**Calculated mean nearest-neighbour distance and band gap for films with (010) faces**

Each of the 12 films with (010) faces in the table was calculated with LDA in Quantum ESPRESSO 7.5, and the table gives the resulting mean nearest-neighbour distance and band gap.

```
crystal          crystal structure   film  mean nearest-neighbour distance (Å)  band gap (eV)
KNO3(010)                     Pnma  5.3 Å                               1.5365          3.372
AlInCu2O4(010)                C2/m  7.5 Å                               1.8447          0.320
Li3Zn2SbO6(010)               C2/m  9.0 Å                               1.9800          2.579
ZrO2(010)                   P2_1/c  7.8 Å                               2.0041          2.103
BaSrCuO3(010)                 Imm2  8.0 Å                               2.0827          0.764
Sc2AlIn3N6(010)               C2/m  9.5 Å                               2.0898          0.658
Fe3CoNiPd(010)                Amm2  5.3 Å                               2.4170          0.000
ZrPbS3(010)                   Pnma  7.4 Å                               2.4499          1.523
Pd2Pt4Ge3(010)                Amm2  5.8 Å                               2.4700          0.000
Al4InSbAs4(010)               Imm2  6.2 Å                               2.4800          0.000
AgSe(010)                     C2/c  6.2 Å                               2.6031          0.000
ZnAg3(010)                    C2/m  4.3 Å                               2.6444          0.000
```

Although the mean nearest-neighbour distance of ZrPbS3(010) (2.4499 Å) is close to that of Al4InSbAs4(010) (2.4800 Å), the two differ noticeably in band gap, with 1.523 eV against 0.000 eV. In most pairs of crystals, the one with the larger mean nearest-neighbour distance has the smaller band gap.

The comparison of ZrPbS3(010) with AlInCu2O4(010) runs against the tendency: the mean nearest-neighbour distance of ZrPbS3(010) is larger (2.4499 Å against 1.8447 Å), whereas its band gap is larger (1.523 eV against 0.320 eV). Of the crystals in the table, 5 contain oxygen. Their mean band gap is 1.828 eV, against 0.312 eV for the others.